A look at electron affinity and minimum direct gap in films with (110) faces

For 7 films with (110) faces, the electron affinity and minimum direct gap shown below come from calculations with optB88-vdW, run in CP2K. The atoms sit where a prior relaxation with PBE placed them.

| crystal | crystal structure | film | electron affinity (eV) | minimum direct gap (eV) |
|---|---|---|---|---|
| In2Ge2O7(110) | C2/m | 16.0 Å | 6.3 | 1.58 |
| NaS2(110) | I-42d | 6.9 Å | 3.4 | 1.95 |
| BaSrO2(110) | P4/mmm | 5.4 Å | 1.6 | 1.57 |
| SiC(110) | zinc blende | 10.9 Å, H-capped | 3.3 | 2.16 |
| GeSn(110) | zinc blende | 8.8 Å, H-capped | 4.2 | 0.58 |
| Li3Sb(110) | Fm-3m | 9.3 Å | 3.0 | 0.95 |
| GaAs(110) | zinc blende | 22.4 Å | 4.6 | 0.42 |

Knowing the electron affinity of a crystal here says little about its minimum direct gap. Looking at minimum direct gap alone, SiC(110) leads with 2.16 eV, and GaAs(110) trails with 0.42 eV.